## Net spin moment per atom, formation energy and lattice parameter a for a set of crystals of space group P3m1 that contain sulfur

Below are the net spin moment per atom, formation energy and lattice parameter a of 12 crystals of space group P3m1 that contain sulfur. All values come from PBE+D3(BJ) calculations run in VASP.

| crystal | net moment per atom (μB) | formation energy (eV/atom) | a (Å) |
|---|---|---|---|
| VWMo2S8 | 0.065 | -0.9884 | 3.148 |
| VW2MoS8 | 0.065 | -0.9734 | 3.149 |
| V2Mo2SeS7 | 0.133 | -0.9603 | 3.159 |
| VWSe2S2 | 0.131 | -0.7954 | 3.215 |
| TaFeS4 | 0.303 | -0.7899 | 3.270 |
| V2Se3S | 0.273 | -0.7645 | 3.252 |
| V2W2Se5S3 | 0.132 | -0.7448 | 3.232 |
| ReMo3Se3S5 | 0.043 | -0.7155 | 3.211 |
| VWSe3S | 0.145 | -0.7144 | 3.247 |
| VSnSe2S2 | 0.173 | -0.5396 | 3.554 |
| VMoTe3S | 0.124 | -0.4420 | 3.419 |
| Re4TeSe3S4 | 0.066 | -0.1879 | 3.239 |

Where the formation energy is higher, the lattice parameter a is usually larger too. For ReMo3Se3S5 and TaFeS4, things go the other way: ReMo3Se3S5 leads in formation energy with -0.7155 eV/atom against -0.7899 eV/atom, but its lattice parameter a is smaller, at 3.211 Å compared with 3.270 Å. Taking the 5 crystals that contain tungsten separately, their mean lattice parameter a is 3.198 Å, and that of the others 3.301 Å.